**Films with (010) faces: calculated electron affinity, ionisation energy and band gap**

For 11 films with (010) faces, the electron affinity, ionisation energy and band gap were calculated with SIESTA 5.4.2 at the BLYP level. The results are given in the table. The calculations were based on structures relaxed in advance with PBEsol.

\begin{tabular}{lrrrrr}
\hline
crystal & crystal structure & film & electron affinity (eV) & ionisation energy (eV) & band gap (eV) \\
\hline
GeSnO4(010) & Cmmm & 9.8 Å & 6.0 & 6.884 & 0.843 \\
Ta2WMoN4(010) & Cm & 6.1 Å & 3.2 & 3.375 & 0.178 \\
Ga3SbAs2(010) & Cc & 3.6 Å & 3.2 & 4.707 & 1.532 \\
YTaO4(010) & P2/c & 16.3 Å & 3.1 & 7.228 & 4.092 \\
Na2MnCl4(010) & Pbam & 5.9 Å & 3.0 & 4.779 & 1.752 \\
Sc2AlInN4(010) & Cm & 7.8 Å & 3.0 & 3.501 & 0.491 \\
ScAlN2(010) & C2/m & 4.5 Å & 2.9 & 3.275 & 0.387 \\
Sc3AlN4(010) & C2/m & 7.7 Å & 2.3 & 2.889 & 0.596 \\
ZrTiPb2O6(010) & Amm2 & 8.0 Å & 2.2 & 5.029 & 2.801 \\
TaNO(010) & P2\_1/c & 10.1 Å & 2.1 & 2.819 & 0.717 \\
ZrHfO4(010) & Pmmn & 7.1 Å & 2.0 & 5.525 & 3.478 \\
\hline
\end{tabular}

The extremes of the band gap are given by YTaO4(010) with 4.092 eV at the upper end and by Ta2WMoN4(010) with 0.178 eV at the lower end. A larger band gap is, in most cases, accompanied by a higher ionisation energy. Not every pair fits. For TaNO(010) the band gap is 0.717 eV and the ionisation energy is 2.819 eV. For Ta2WMoN4(010) they are 0.178 eV and 3.375 eV. The ionisation energy of TaNO(010) is lower, although its band gap is larger. For Na2MnCl4(010) relative to GeSnO4(010), too, the tendency is not observed. With 1.752 eV against 0.843 eV, the band gap of Na2MnCl4(010) is larger, whereas its ionisation energy of 4.779 eV is lower than the value of 6.884 eV found for GeSnO4(010). A mean band gap of 0.474 eV is obtained for the 5 crystals that contain nitrogen, compared with 2.416 eV for the rest.